# Table of work function, surface energy and density of states near the Fermi level for films with (001) faces

Calculated values (PBEsol, Quantum ESPRESSO 7.5) of the work function, surface energy and density of states near the Fermi level for 7 films with (001) faces follow.

```
crystal        crystal structure    film  work function (eV)  surface energy (J/m²)  DOS within 0.2 eV of the Fermi level (states/eV per atom)
Hf2TiC3(001)                Immm  19.1 Å                3.45                    3.8                                                      0.249
TiSi(001)                   Pnma   7.4 Å                4.12                    2.7                                                      1.036
Ta2B(001)                   Pbcn   5.6 Å                4.33                    3.0                                                      0.860
MoGe2(001)                I4/mmm   8.2 Å                4.46                    1.7                                                      0.703
Ta4GaSe8(001)              F-43m   5.2 Å                4.67                    0.5                                                      0.659
AlAs(001)              rock salt  15.8 Å                4.73                    0.5                                                      0.447
V4GaS8(001)                F-43m  14.3 Å                5.18                    0.4                                                      0.603
```

The highest surface energy in the table belongs to Hf2TiC3(001) (3.8 J/m²), the lowest to V4GaS8(001) (0.4 J/m²). Where the surface energy is higher, the work function is mostly smaller. The tendency fails for Ta2B(001) and TiSi(001). Although Ta2B(001) has the higher surface energy (3.0 J/m² against 2.7 J/m²), its work function is larger (4.33 eV against 4.12 eV).